This table covers 13 crystals that contain hafnium. Its columns give the Poisson's ratio, transverse speed of sound and mean nearest-neighbour distance, computed with PBEsol using Quantum ESPRESSO.

```
crystal        structure  Poisson's ratio  transverse speed of sound (km/s)  mean nearest-neighbour distance (Å)
Hf2CoPd          Heusler             0.41                               1.6                                 2.77
HfGaAu      half-Heusler             0.32                               2.1                                 2.68
HfSiC2             P-4m2             0.40                               2.2                                 1.99
HfAs           rock salt             0.30                               2.4                                 2.68
HfSiC2            P6_3mc             0.35                               2.8                                 1.94
HfN          zinc blende             0.31                               2.8                                 2.11
ZrHfNi2Sn2         P-4m2             0.25                               3.0                                 2.62
HfZnO3               R3c             0.31                               3.0                                 2.00
HfPdSi              Pnma             0.27                               3.0                                 2.55
Hf2TaC2N           P-3m1             0.22                               3.8                                 2.25
ScHfCo4Si4          Cmmm             0.26                               3.9                                 2.34
ZrHfN2            P4/mmm             0.25                               3.9                                 2.26
Hf2SiN4           spinel             0.25                               4.0                                 1.93
```

Hf2SiN4 has the highest transverse speed of sound here, 4.0 km/s. Hf2CoPd has the lowest, 1.6 km/s. Now compare the Poisson's ratio with the transverse speed of sound. Crystals whose Poisson's ratio is higher mostly have a lower transverse speed of sound. This is a tendency, not a strict rule. ScHfCo4Si4 and ZrHfNi2Sn2 break the pattern. The Poisson's ratio of ScHfCo4Si4 is higher: 0.26 against 0.25. But its transverse speed of sound is higher: 3.9 km/s against 3.0 km/s. Look at the 4 crystals that contain nitrogen. On average their transverse speed of sound is 3.6 km/s. For the rest it is 2.7 km/s.